## Worked example with crystals of two elements: volume per atom and density

The table below lists the volume per atom and density of 9 crystals of two elements, all calculated with SCAN in ABACUS.

| crystal | structure | volume per atom (Å³) | density (g/cm³) |
|---|---|---|---|
| InP | zinc blende | 25.5 | 4.7 |
| CuI | zinc blende | 26.8 | 5.9 |
| LiF | rock salt | 7.8 | 2.8 |
| CdTe | zinc blende | 34.2 | 5.8 |
| SiO2 | R32 | 16.5 | 2.0 |
| ZnS | wurtzite | 19.6 | 4.1 |
| MnSe | zinc blende | 26.2 | 4.2 |
| NaCl | rock salt | 21.8 | 2.2 |
| GaSb | zinc blende | 27.3 | 5.8 |

- The largest volume per atom belongs to CdTe, at 34.2 Å³. At the other end sits LiF, whose volume per atom of 7.8 Å³ is the smallest in the table.
- As a general pattern, the density tends to be higher where the volume per atom is larger. Some crystals may not follow it.
- Not every pair follows it. Compare CdTe and CuI: the volume per atom of CdTe is 34.2 Å³, that of CuI is 26.8 Å³, but for the density we find 5.8 g/cm³ for CdTe and 5.9 g/cm³ for CuI, so the density of CdTe is lower.
- Since density is the mean atomic mass divided by the volume per atom, we only need these two numbers. With u and Å³ as units, a factor of 1.6605 turns the ratio into g/cm³.